For 7 sheets that contain selenium, the band gap and electron affinity were calculated with RPBE+D3 using VASP. The results are collected in the following table. The crystal structures were relaxed beforehand with PBE+D3(BJ).

```
crystal              form  band gap (eV)  electron affinity (eV)
Sn2Se3S          2 layers          0.789                     5.2
Sn2SeS3          3 layers          1.258                     5.1
SnSeS        single layer          1.011                     5.0
InSe             3 layers          0.925                     4.5
As2Se3           3 layers          0.718                     4.3
BiSb3Te4Se2  single layer          0.747                     4.1
Ga2SeS           2 layers          1.875                     3.6
```

Sn2Se3S shows the largest electron affinity, 5.2 eV, whereas Ga2SeS shows the smallest, 3.6 eV. The table does not suggest any clear connection between the band gap and the electron affinity. Averaged over the 3 crystals that contain tin, the electron affinity is 5.1 eV. For the others the average is 4.1 eV.